Results for crystals of two elements: mean nearest-neighbour distance and density

Here we turn to 12 crystals of two elements. Their mean nearest-neighbour distance and density, as listed in the table, come from calculations with PET-OMAD-S performed in UPET 0.3.1. Unlike the other columns, the mean atomic mass requires no calculation, since it is fixed by the formula.

```json
[
  {"crystal": "Na2O", "structure": "Pnma", "mean nearest-neighbour distance (Å)": 2.349, "density (g/cm³)": 2.6, "mean atomic mass (u)": 20.66},
  {"crystal": "TiSi2", "structure": "fluorite", "mean nearest-neighbour distance (Å)": 2.533, "density (g/cm³)": 3.5, "mean atomic mass (u)": 34.68},
  {"crystal": "SiGe", "structure": "Cm", "mean nearest-neighbour distance (Å)": 2.379, "density (g/cm³)": 3.9, "mean atomic mass (u)": 50.36},
  {"crystal": "WO3", "structure": "P4/ncc", "mean nearest-neighbour distance (Å)": 1.833, "density (g/cm³)": 7.0, "mean atomic mass (u)": 57.96},
  {"crystal": "ZrGa3", "structure": "I4/mmm", "mean nearest-neighbour distance (Å)": 2.779, "density (g/cm³)": 7.5, "mean atomic mass (u)": 75.10},
  {"crystal": "TaAl2", "structure": "Cmmm", "mean nearest-neighbour distance (Å)": 2.719, "density (g/cm³)": 8.2, "mean atomic mass (u)": 78.30},
  {"crystal": "NbAs2", "structure": "C2/m", "mean nearest-neighbour distance (Å)": 2.602, "density (g/cm³)": 7.6, "mean atomic mass (u)": 80.92},
  {"crystal": "Pd3P", "structure": "Pnma", "mean nearest-neighbour distance (Å)": 2.316, "density (g/cm³)": 10.2, "mean atomic mass (u)": 87.56},
  {"crystal": "WMo", "structure": "Ama2", "mean nearest-neighbour distance (Å)": 2.575, "density (g/cm³)": 14.8, "mean atomic mass (u)": 139.90},
  {"crystal": "TaSb2", "structure": "C2/m", "mean nearest-neighbour distance (Å)": 2.838, "density (g/cm³)": 10.6, "mean atomic mass (u)": 141.49},
  {"crystal": "TlSe", "structure": "rock salt", "mean nearest-neighbour distance (Å)": 2.971, "density (g/cm³)": 9.0, "mean atomic mass (u)": 141.68},
  {"crystal": "PdPb4", "structure": "Ccce", "mean nearest-neighbour distance (Å)": 2.874, "density (g/cm³)": 11.5, "mean atomic mass (u)": 187.04}
]
```

No crystal in the table exceeds WMo in density (14.8 g/cm³), and none falls below Na2O (2.6 g/cm³). The table shows a general tendency for the mean atomic mass to rise with the density, even if individual crystals depart from it. Counter to this trend, the density of WMo (14.8 g/cm³) is higher than that of TlSe (9.0 g/cm³), and yet the mean atomic mass of WMo (139.90 u) is lower than that of TlSe (141.68 u). Heavier atoms would by themselves make TlSe denser than WMo. The volume per atom, however, is 26.2 Å³ for TlSe and only 15.7 Å³ for WMo, and because density is mass over volume per atom, the larger volume gives TlSe the lower density.